The following table brings together 8 crystals that contain copper, with volume per atom and density of states near the Fermi level for each, as calculated with r2SCAN in the unnamed program.

<table>
<tr><th>crystal</th><th>structure</th><th>volume per atom (Å³)</th><th>DOS within 0.2 eV of the Fermi level (states/eV per atom)</th></tr>
<tr><td>TiAlCoCu</td><td>P4mm</td><td>12.778</td><td>0.63</td></tr>
<tr><td>Co3Cu5</td><td>P-6m2</td><td>12.437</td><td>0.57</td></tr>
<tr><td>Al2CuPt</td><td>P3m1</td><td>14.437</td><td>0.32</td></tr>
<tr><td>MgAl2Cu</td><td>Cmcm</td><td>16.218</td><td>0.27</td></tr>
<tr><td>AlCu5Hg2</td><td>I4/mmm</td><td>14.131</td><td>0.24</td></tr>
<tr><td>Cu2HgPbTe4</td><td>I-42m</td><td>31.151</td><td>0.24</td></tr>
<tr><td>MgCuBi</td><td>half-Heusler</td><td>21.425</td><td>0.16</td></tr>
<tr><td>Cu2SnS3</td><td>Imm2</td><td>19.982</td><td>0.04</td></tr>
</table>

Cu2SnS3 has the lowest density of states near the Fermi level in the table (0.04 states/eV per atom), and TiAlCoCu the highest (0.63 states/eV per atom). Broadly speaking, a larger volume per atom goes hand in hand with a lower density of states near the Fermi level in this table. The comparison between Cu2HgPbTe4 and Cu2SnS3 breaks the pattern. The volume per atom is 31.151 Å³ for Cu2HgPbTe4 and 19.982 Å³ for Cu2SnS3, but the density of states near the Fermi level of Cu2HgPbTe4, 0.24 states/eV per atom, is higher than the 0.04 states/eV per atom found for Cu2SnS3.